The layer spacing, interlayer binding energy and mean nearest-neighbour distance of sheets that contain tellurium

The values in the table below are the layer spacing, interlayer binding energy and mean nearest-neighbour distance of 12 sheets that contain tellurium, calculated with PET-MAD-S 1.6+D3(BJ) using UPET 0.3.1.

```
crystal                          form  layer spacing (Å)  binding energy of the two layers (J/m²)  mean nearest-neighbour distance (Å)
BiSbTe3          parallel, Te over Te              11.57                                   0.1811                               3.0498
As2Te2S          parallel, Te over Te              10.49                                   0.2199                               2.7575
GaInTe2       turned 180°, Te over Ga               8.70                                   0.2687                               2.6846
Ga2TeSe       turned 180°, Se over Ga               8.23                                   0.2865                               2.4980
Bi2Te2Se         parallel, Te over Bi              10.40                                   0.3094                               3.0489
BiSbTe2Se     turned 180°, Te over Se              10.30                                   0.3312                               3.0097
Sc2Te2Se         parallel, Te over Te               9.91                                   0.3316                               2.7838
BiSbTeSe2     turned 180°, Se over Sb               9.94                                   0.3362                               2.8916
SbAsTeSe2     turned 180°, Se over As               9.67                                   0.3566                               2.7716
Sb2TeSe2         parallel, Se over Se               9.85                                   0.3587                               2.9021
ScSbTe3          parallel, Te over Sb              10.44                                   0.3771                               2.9296
MoTeSe     parallel, Se over a hollow               6.72                                   0.4292                               2.5993
```

No crystal in the table has a layer spacing above that of BiSbTe3, which is 11.57 Å, or below that of MoTeSe, which is 6.72 Å. The mean nearest-neighbour distance and the layer spacing broadly go together here, so that a larger mean nearest-neighbour distance usually comes with a larger layer spacing.

Not every pair fits, though. Sb2TeSe2 has a mean nearest-neighbour distance of 2.9021 Å and As2Te2S one of 2.7575 Å, so Sb2TeSe2 is the one with the larger mean nearest-neighbour distance, and still its layer spacing of 9.85 Å is smaller than the 10.49 Å of As2Te2S. Among the crystals that contain bismuth, of which there are 4, the mean layer spacing comes to 10.55 Å. The other crystals have a mean of 9.25 Å.